Calculation setup: PBE+U, code VASP. The table gives band gap on the k-point mesh and volume per atom for 10 crystals of space group Cm. Gaps under 0.1 eV are given as zero. The average atomic mass column is taken from the chemical formula, not computed.

```
crystal       gap on the k-point mesh (eV)  volume per atom (Å³)  mean atomic mass (u)
Li8Co2Cu3O10                           0.6                  10.2                 22.78
Li4Mn5Fe3O16                           0.4                  10.2                 25.93
Mg3MnCr8O16                            2.9                  11.0                 28.56
MgCr3Fe2O8                             2.2                  11.1                 30.00
RbVGe3O8                               1.5                  11.6                 37.10
Fe11AgO17                              2.1                  12.8                 34.28
Nb2CrO7                                0.7                  13.7                 34.98
VMn3TlO6                               0.0                  13.8                 46.92
Ta6FePb2O18                            3.1                  14.2                 68.29
Ca9EuMg5As10                           0.9                  25.4                 55.34
```

There is a positive tendency between mean atomic mass and volume per atom. Where the mean atomic mass is higher, the volume per atom is mostly larger too. The tendency breaks for RbVGe3O8 and Fe11AgO17. Although the mean atomic mass of RbVGe3O8 (37.10 u) is higher than that of Fe11AgO17 (34.28 u), the volume per atom of RbVGe3O8 (11.6 Å³) is smaller than that of Fe11AgO17 (12.8 Å³).